## Calculated mean nearest-neighbour distance and density for crystals that contain boron

For each of 11 crystals that contain boron, the mean nearest-neighbour distance and density were calculated with SevenNet-l3i5, using SevenNet, and are entered in the table.

| crystal | structure | mean nearest-neighbour distance (Å) | density (g/cm³) |
|---|---|---|---|
| NiPdB | Pmn2_1 | 2.03 | 8.547 |
| ZrB2 | P6/mmm | 2.07 | 6.030 |
| Al2PbB2O7 | R32 | 1.56 | 3.764 |
| MnFeB8 | P2/m | 1.77 | 4.509 |
| AlB2N3 | Cmc2_1 | 1.62 | 3.444 |
| AlGa2BN4 | Pm | 1.76 | 4.869 |
| FeNiB2 | Imma | 1.95 | 6.972 |
| FeMoB2 | Pmc2_1 | 2.01 | 7.666 |
| Sc2InBN4 | Cmmm | 2.03 | 5.131 |
| HfB2 | P6/mmm | 2.05 | 11.112 |
| BC2N | Pmm2 | 1.55 | 3.419 |

Of all entries, ZrB2 shows the largest mean nearest-neighbour distance (2.07 Å) and BC2N the smallest (1.55 Å). Where the mean nearest-neighbour distance is larger, the density tends to be higher as well.

ZrB2 goes against this: its mean nearest-neighbour distance is larger than that of NiPdB (2.07 Å against 2.03 Å), yet its density of 6.030 g/cm³ is lower than the 8.547 g/cm³ of NiPdB. Although Sc2InBN4 and HfB2 are close in mean nearest-neighbour distance, at 2.03 Å and 2.05 Å, their densities of 5.131 g/cm³ and 11.112 g/cm³ are well apart.